### Band gap, mean nearest-neighbour distance, electron affinity and surface energy in films that contain arsenic, computed values

Below are band gap, mean nearest-neighbour distance, electron affinity and surface energy for 10 films that contain arsenic. All numbers come from PBEsol calculations run in the unnamed code.

```
crystal           crystal structure    film  band gap (eV)  mean nearest-neighbour distance (Å)  electron affinity (eV)  surface energy (J/m²)
BeSnAs2(110)                  I-42d  15.8 Å          0.285                                2.330                     4.6                   0.85
Ba2MgAs2(100)                Cmc2_1   9.1 Å          0.571                                2.834                     2.7                   0.81
AlIn4As3P2(100)               I-4m2   6.3 Å          0.328                                2.532                     4.7                   0.69
In3AsP2(11-20)                 P3m1   6.3 Å          0.487                                2.547                     4.6                   0.67
Al4Sb3As(11-20)                 R3m   8.5 Å          0.728                                2.575                     4.3                   0.61
Ga4SbAsP2(010)                   Cm   4.0 Å          1.517                                2.350                     3.7                   0.55
AlGaIn2As3P(010)                 Cm   4.1 Å          1.650                                2.412                     3.7                   0.55
Mg2As2O7(110)                  C2/m  10.2 Å          3.467                                1.751                     4.2                   0.55
InAs(10-10)                wurtzite  14.9 Å          0.409                                2.611                     4.5                   0.47
Al3InBAs5(11-20)                R3m   3.9 Å          1.445                                2.300                     3.9                   0.47
```

At 3.467 eV, the band gap of Mg2As2O7(110) is the largest in the set, while BeSnAs2(110) sits at the bottom with 0.285 eV. In general, the band gap falls as the electron affinity rises, with a few departures. Not every pair fits. Mg2As2O7(110) has 4.2 eV for the electron affinity and Ba2MgAs2(100) has 2.7 eV, but the band gap of Mg2As2O7(110) (3.467 eV) is larger than that of Ba2MgAs2(100) (0.571 eV).